## The shear modulus, bulk modulus, elastic constant C11 and elastic constant C44 of crystals that contain oxygen from calculation

The table lists the shear modulus, bulk modulus, elastic constant C11 and elastic constant C44 of 8 crystals that contain oxygen. I calculated all values with optPBE-vdW in VASP 6.6.1.

```
crystal         structure  shear modulus (GPa)  bulk modulus (GPa)  C11 (GPa)  C44 (GPa)
CO2              P4_2/mnm                 3.46                  10       10.2          8
SnPb3O6                R3                23.48                  49      141.0         25
SrAgO2             P4/mmm                47.55                  94      242.6         24
InAgO2               R-3m                29.68                 108      157.8         10
InCuO2               R-3m                35.67                 119      162.9         18
CuScO2               R-3m                45.47                 135      204.9         19
MgO             rock salt               124.53                 155      285.4        146
BaSiO3   cubic perovskite               123.06                 179      254.1        206
```

Where the elastic constant C44 is higher, the elastic constant C11 is mostly higher too. An exception to this is SnPb3O6. Its elastic constant C44 (25 GPa) is higher than that of InCuO2 (18 GPa), yet its elastic constant C11 (141.0 GPa) is lower than the 162.9 GPa of InCuO2.